Calculated density, formation energy, mean nearest-neighbour distance and density of states near the Fermi level of crystals that contain titanium

This table contains density, formation energy, mean nearest-neighbour distance and density of states near the Fermi level of 12 crystals that contain titanium. The values come from r2SCAN calculations run in the unnamed plane-wave code.

```
crystal,density (g/cm³),formation energy (eV/atom),mean nearest-neighbour distance (Å),DOS within 0.2 eV of the Fermi level (states/eV per atom)
Ti3Sn (Pm-3n),6.10,-0.3212,2.6910,1.6
Ti2Mo (I4/mmm),6.45,-0.0481,2.6920,1.5
TiAl4Co (Amm2),4.17,-0.3349,2.5430,0.6
TiVAs (P4/nmm),6.02,-0.5097,2.5250,0.6
Ti3WSi2Ge2 (Pmmm),7.26,-0.2858,2.5771,0.5
TiTaV2Si4 (Pmm2),6.50,-0.3335,2.5514,0.5
Ti3WSi4 (Pmm2),6.20,-0.3646,2.6152,0.4
Ti3TaSi4 (Pmm2),6.03,-0.4266,2.6588,0.4
Ti3Al2Mo (P-3m1),5.10,-0.4283,2.6904,0.4
TiSi (Pnma),4.28,-0.8045,2.4762,0.3
Sc2TiN3 (P-3m1),4.68,-2.1195,2.1813,0.2
TiS2 (rutile),3.16,-1.4073,2.3694,0.1
```

Where the density of states near the Fermi level is higher, the formation energy is usually higher too. The tendency does not hold for TiVAs compared with Ti3WSi4. With density of states near the Fermi level values of 0.6 states/eV per atom and 0.4 states/eV per atom, their formation energies are -0.5097 eV/atom and -0.3646 eV/atom, so the formation energy of TiVAs is lower. Of all entries, Ti3Sn shows the highest density of states near the Fermi level (1.6 states/eV per atom) and TiS2 the lowest (0.1 states/eV per atom).